### Crystals of two elements: computed net spin moments per atom

HSEsol calculations with the unnamed code were performed for 11 crystals of two elements, and the resulting net spin moments per atom are given in the table. Prior to these calculations, all structures were relaxed with PBEsol. The mean atomic mass column is determined by the formula of each crystal, not by the calculations.

```
crystal	net moment per atom (μB)	mean atomic mass (u)
V2O3 (Ia-3)	0.800	30.0
Co3O4 (Fd-3m)	0.000	34.4
FeO (rock salt)	2.000	35.9
Cu2F3 (R-3c)	0.200	36.8
AlFe3 (Fm-3m)	2.034	48.6
AlNi3 (Cu3Au type)	0.300	50.8
Rh3O4 (Fd-3m)	0.000	53.2
PrO2 (fluorite)	0.333	57.6
Gd2O3 (P-3m1)	2.800	72.5
Cu2Br3 (R-3c)	0.200	73.4
HoBi (rock salt)	0.000	187.0
```

A clear connection between net spin moment per atom and mean atomic mass cannot be established from these data.